# Data on films that contain nickel: net spin moment per atom and mean nearest-neighbour distance

Calculations with PBEsol in VASP gave the net spin moment per atom and mean nearest-neighbour distance listed here for 8 films that contain nickel.

| crystal | crystal structure | film | net moment per atom (μB) | mean nearest-neighbour distance (Å) |
|---|---|---|---|---|
| Ni2Cu2Rh(001) | – | 12 Å, Rh at the surface | 0.21 | 2.47 |
| CoNi4(100) | C2/m | 7.1 Å | 0.86 | 2.39 |
| Mn2CoNi(110) | P4/mmm | 4.0 Å | 2.13 | 2.37 |
| NiCu2(110) | – | 8 Å, Ni at the surface | 0.11 | 2.40 |
| Ni6Pt(100) | C2/m | 5.0 Å | 0.65 | 2.41 |
| Ni3Pd2Pt(100) | – | 13 Å, Pt at the surface | 0.55 | 2.52 |
| Ni2Au3(111) | – | 12 Å, Ni at the surface | 0.24 | 2.65 |
| Fe3Ni2(0001) | R-3m | 8.1 Å | 1.92 | 2.31 |

A larger mean nearest-neighbour distance is, as a rule, accompanied by a smaller net spin moment per atom. Ni3Pd2Pt(100) departs from this pattern relative to NiCu2(110). Its mean nearest-neighbour distance is larger, 2.52 Å against 2.40 Å, while its net spin moment per atom is larger, 0.55 μB against 0.11 μB.